## Calculated density of states near the Fermi level, change in volume per atom and distance to the site's neighbours of point defects in crystals that contain silicon

Set: 7 point defects in crystals that contain silicon. Quantities: density of states near the Fermi level, change in volume per atom and distance to the site's neighbours. Source: r2SCAN calculations in the unnamed plane-wave code.

```
crystal      crystal structure                      defect  DOS within 0.4 eV of the Fermi level (states/eV per atom)  change in volume (%)  mean distance to neighbours (Å)
ZrTi2NbSi8                  Cm  As-doped, cell of 48 atoms                                                       0.35                  0.64                            2.565
NiSi                      Pmmn  Au-doped, cell of 32 atoms                                                       0.32                  3.38                            2.586
Ta2W3Si8Ge2               Fmm2                      25% Bi                                                       0.24                  2.65                            2.747
Co2NiSi6                 P-3m1  In-doped, cell of 36 atoms                                                       0.24                  2.27                            2.458
Si5Ge3Sn6                   Cm  Mg-doped, cell of 28 atoms                                                       0.14                 -1.03                            2.738
SiGeSn2                   P3m1  Ga-doped, cell of 32 atoms                                                       0.13                  0.08                            2.561
Si3C                      Imm2   B-doped, cell of 32 atoms                                                       0.09                 -2.81                            1.828
```

In most cases, where the density of states near the Fermi level is higher, the change in volume per atom is larger. Compare As-doped ZrTi2NbSi8 and Ta2W3Si8Ge2 with 25% Bi. As-doped ZrTi2NbSi8 has the higher density of states near the Fermi level, 0.35 states/eV per atom against 0.24 states/eV per atom. Its change in volume per atom, 0.64 %, is still smaller than the 2.65 % of Ta2W3Si8Ge2 with 25% Bi. The density of states near the Fermi level is highest for As-doped ZrTi2NbSi8 and lowest for B-doped Si3C. The two values are 0.35 states/eV per atom and 0.09 states/eV per atom.